For 7 crystals of space group P-6m2 that contain carbon, the density of states near the Fermi level, volume per atom and Fermi velocity given here were calculated with LDA, using SIESTA.

| crystal | DOS within 0.2 eV of the Fermi level (states/eV per atom) | volume per atom (Å³) | mean Fermi velocity (×10⁵ m/s) |
|---|---|---|---|
| AlBC | 0.2 | 9.33 | 10.00 |
| Mo2AlC | 0.6 | 12.71 | 3.64 |
| TaNbC2 | 0.4 | 12.70 | 6.18 |
| Mo2GeC | 0.4 | 12.56 | 4.49 |
| TaVCN | 0.5 | 11.31 | 4.86 |
| Mo2SiC | 0.4 | 12.13 | 4.28 |
| InBC | 0.2 | 11.73 | 8.48 |

For most pairs of crystals in the table, the one with the higher Fermi velocity has the smaller volume per atom. TaNbC2 and Mo2SiC illustrate that the relation is not strict: TaNbC2 has the higher Fermi velocity of the two (6.18 ×10⁵ m/s against 4.28 ×10⁵ m/s), yet the larger volume per atom (12.70 Å³ against 12.13 Å³). Separating the 3 crystals that contain molybdenum from the others gives mean volume per atom values of 12.47 Å³ and 11.27 Å³ respectively.